**Calculated ionisation energy and minimum direct gap of films that contain oxygen**

This table brings together the ionisation energy and minimum direct gap of 7 films that contain oxygen. The numbers come from calculations with HSE06+D3(BJ) in VASP. Before these calculations, all structures had been relaxed with PBE.

| crystal | crystal structure | film | ionisation energy (eV) | minimum direct gap (eV) |
|---|---|---|---|---|
| K2Si2Pb2O7(10-10) | P-3 | 14.9 Å | 5.5 | 4.2 |
| Mg3ZnO4(010) | C2/m | 7.6 Å | 5.6 | 2.7 |
| MgPbO2(100) | P4/nmm | 9.6 Å | 5.7 | 2.3 |
| MgO(001) | rock salt | 17.0 Å | 6.4 | 5.0 |
| MgZnO2(11-20) | P3m1 | 9.9 Å | 6.9 | 3.7 |
| LaBO3(010) | P2_1/m | 7.7 Å | 7.3 | 5.3 |
| Al2O3(100) | C2/m | 11.6 Å | 8.2 | 6.1 |

There is a general tendency for a larger minimum direct gap to come with a higher ionisation energy, with some exceptions. An exception to this trend shows up with MgPbO2(100) and K2Si2Pb2O7(10-10). Although MgPbO2(100) has the higher ionisation energy of the two (5.7 eV against 5.5 eV), its minimum direct gap is smaller, at 2.3 eV against 4.2 eV. For the 4 entries that contain magnesium, the mean minimum direct gap comes to 3.4 eV, while the remaining crystals average 5.2 eV. Among these crystals, Al2O3(100) has the largest minimum direct gap, at 6.1 eV, while MgPbO2(100) has the smallest minimum direct gap, at 2.3 eV.